# Density of states near the Fermi level and work function in films with (100) faces

This table covers 13 films with (100) faces. It shows density of states near the Fermi level and work function. Each value is a revPBE result from SIESTA. The geometry was not relaxed here. That step used PBEsol beforehand.

| crystal | crystal structure | film | DOS within 0.2 eV of the Fermi level (states/eV per atom) | work function (eV) |
|---|---|---|---|---|
| NiPtSi2(100) | Pmn2_1 | 14.0 Å | 0.350 | 4.63 |
| In4CuAg(100) | I422 | 13.5 Å | 0.403 | 3.68 |
| Ni2Si(100) | Pnma | 9.8 Å | 0.488 | 4.35 |
| ScTaB2(100) | Pmn2_1 | 9.4 Å | 0.536 | 3.17 |
| TiNbSi2Ge2(100) | C2 | 6.4 Å | 0.546 | 3.96 |
| TiVSi2Ge2(100) | C2 | 8.3 Å | 0.635 | 4.02 |
| HfTiN(100) | Cmmm | 3.5 Å | 0.727 | 3.10 |
| ZrVP(100) | Pnma | 6.6 Å | 0.757 | 4.08 |
| TiNi4W(100) | C2/m | 11.6 Å | 0.914 | 4.36 |
| FeCoNi(100) | I4mm | 3.7 Å | 1.135 | 3.66 |
| NiCu(100) | C2/m | 4.0 Å | 1.173 | 4.86 |
| Co2C(100) | Pnnm | 10.7 Å | 1.190 | 4.11 |
| V2Al5(100) | P4/mbm | 4.5 Å | 1.380 | 3.74 |

Compare work function with density of states near the Fermi level. No clear pattern emerges in this table. Split the table in two. The 4 crystals that contain silicon average 0.505 states/eV per atom in density of states near the Fermi level, the others 0.913 states/eV per atom. At the top of the range is V2Al5(100), with the highest density of states near the Fermi level: 1.380 states/eV per atom. At the bottom is NiPtSi2(100), with 0.350 states/eV per atom.